Calculated effective electron mass and minimum direct gap of crystals of space group Amm2

The entries in the table are the effective electron mass and minimum direct gap of 18 crystals of space group Amm2, computed with PBE in GPAW.

```
crystal       electron mass (mₑ)  minimum direct gap (eV)
Ga3AlAs4                   0.030                     0.44
Zn3CdTe4                   0.073                     0.83
Mg3Cd5Te8                  0.106                     1.16
Al4SbAs3                   0.109                     0.75
Al4SbAs2P                  0.143                     0.72
SnPbO3                     0.260                     1.95
ZrHfPb2O6                  0.347                     2.87
Ga4Tl4TeSe6S               0.359                     0.56
KNa2S3                     0.500                     1.62
Ga4Au4TeSe6S               0.503                     0.63
GeSnC14                    0.519                     1.86
Zr2HfSnO8                  0.545                     2.84
LaNbPb2O6                  0.589                     2.94
Zr3GeO8                    0.745                     2.47
KLaHf2O6                   0.770                     3.82
Zr2HfSiO8                  0.777                     3.62
BaHf2PbO6                  0.973                     3.84
Ca2ZrTiO6                  1.011                     3.33
```

- The minimum direct gap ranges from 0.44 eV for Ga3AlAs4 to 3.84 eV for BaHf2PbO6.
- The effective electron mass and the minimum direct gap go roughly hand in hand: a larger effective electron mass usually comes with a larger minimum direct gap.
- Ga4Tl4TeSe6S and Mg3Cd5Te8 go against this trend. Ga4Tl4TeSe6S has the larger effective electron mass of the two (0.359 mₑ against 0.106 mₑ), yet its minimum direct gap, 0.56 eV, is smaller than that of Mg3Cd5Te8, 1.16 eV.